Table of surface energy, work function and band gap for films with (010) faces

Below are surface energy, work function and band gap of 21 films with (010) faces. All values were calculated with r2SCAN in the unnamed code.

| crystal | crystal structure | film | surface energy (J/m²) | work function (eV) | band gap (eV) |
|---|---|---|---|---|---|
| HfTa2Nb2C5(010) | Imm2 | 4.5 Å | 1.816 | 3.1 | 0.00 |
| TiSi2(010) | Immm | 11.9 Å | 1.911 | 4.4 | 0.00 |
| TiSi(010) | Pnma | 3.6 Å | 2.044 | 4.3 | 0.00 |
| TiPtSi(010) | Pnma | 3.8 Å | 2.241 | 4.5 | 0.00 |
| ZnP2(010) | Pna2_1 | 10.2 Å | 1.264 | 4.8 | 0.00 |
| TiRuO4(010) | Cmmm | 9.9 Å | 0.746 | 5.9 | 0.00 |
| PtRu2(010) | Immm | 7.6 Å | 3.067 | 5.0 | 0.00 |
| NiPtSiGe(010) | P2_1/m | 5.4 Å | 1.541 | 4.8 | 0.00 |
| Ti3CoPd2Ge3(010) | Amm2 | 5.7 Å | 2.051 | 3.9 | 0.00 |
| NiPt3Si4(010) | P2_1/m | 8.8 Å | 1.651 | 5.0 | 0.00 |
| Fe6Co5Ni(010) | Cmmm | 5.9 Å | 2.623 | 4.9 | 0.00 |
| Sc2Nb2AgAu(010) | Cm | 4.5 Å | 1.699 | 3.6 | 0.00 |
| TiSiGe(010) | Fdd2 | 4.3 Å | 1.610 | 4.2 | 0.00 |
| TaNbP2(010) | Pc | 9.4 Å | 2.320 | 3.8 | 0.00 |
| AuPdSn8(010) | C222 | 5.8 Å | 0.320 | 4.3 | 0.00 |
| Ti2SiC(010) | Pmc2_1 | 9.4 Å | 2.265 | 4.3 | 0.00 |
| VCoSi(010) | Pnma | 8.8 Å | 3.237 | 4.8 | 0.00 |
| TiWO4(010) | Cmmm | 13.7 Å | 0.950 | 4.7 | 0.00 |
| Pd2SiGe(010) | Pmc2_1 | 12.3 Å | 1.622 | 4.3 | 0.00 |
| HfCoNiSi2(010) | C2/m | 7.4 Å | 2.586 | 4.7 | 0.00 |
| LuRuB4(010) | Pbam | 11.4 Å | 3.093 | 4.5 | 0.00 |

Sorting by surface energy gives no clear trend in work function.